The following table gathers calculated values of the minimum direct gap and mean nearest-neighbour distance for 15 crystals that contain fluorine. All of them come from PBE+D3(BJ) calculations carried out in VASP.

```
crystal    structure  minimum direct gap (eV)  mean nearest-neighbour distance (Å)
TiBr2F2         Cmmm                      0.7                                2.134
NaYI2F2          R3m                      0.7                                2.566
CuSbCl2F2     Pmn2_1                      1.0                                2.171
PIF4          P4/nmm                      1.9                                1.832
NaAsNF           R3m                      2.1                                2.109
VOF3            Pnc2                      2.2                                1.777
BiF5            I4/m                      2.2                                2.027
CdPtF6          R-3m                      2.4                                2.012
CdF2           P-3m1                      2.7                                2.312
LuAgH2F2         R3m                      2.7                                2.049
SbOF          Pna2_1                      3.7                                2.008
AsF5            I4/m                      3.8                                1.762
BaZnF4          R-3m                      4.2                                2.248
SiGeF8          C2/m                      4.5                                1.724
YF3             Immm                      7.2                                2.254
```

The mean nearest-neighbour distance spans a range from 1.724 Å for SiGeF8 to 2.566 Å for NaYI2F2. The mean nearest-neighbour distance does not follow the minimum direct gap in any recognisable way across this set.

These results say nothing about whether the crystals can all be made. Some of them exist only on paper.